### Calculated volume per atom, net spin moment per atom and formation energy for crystals that contain iron

Calculated values of volume per atom, net spin moment per atom and formation energy for 8 crystals that contain iron follow. Method: PBEsol, program: the unnamed code. The mean atomic mass is derived from the composition alone, not from the calculations.

```
crystal       structure  volume per atom (Å³)  net moment per atom (μB)  formation energy (eV/atom)  mean atomic mass (u)
Mn2Fe2Ni7Pt5         P2                12.366                     1.171                      −0.177                 100.5
Fe3Ni5PdPt3        Pmmm                12.320                     1.147                      −0.101                  96.1
Mn3Fe2Ni4Pt3         Pm                12.146                     1.312                      −0.081                  91.4
Fe6CuPt          P4/mmm                11.735                     1.863                       0.060                  74.2
AlFe6BiN2         Fm-3m                11.257                     1.060                      −0.060                  59.9
MnFe6Co            Amm2                10.831                     2.002                       0.031                  56.1
Fe3NiSi2           Amm2                10.609                     0.804                      −0.354                  47.1
Cr2FeO4          spinel                10.100                     0.285                      −1.703                  32.0
```

Where the formation energy is higher, the net spin moment per atom is usually larger too. Compare AlFe6BiN2 with Mn2Fe2Ni7Pt5: formation energy −0.060 eV/atom and −0.177 eV/atom, net spin moment per atom 1.060 μB and 1.171 μB. Here the higher formation energy comes with the smaller net spin moment per atom. The 3 crystals that contain manganese have a mean net spin moment per atom of 1.495 μB, the others one of 1.032 μB.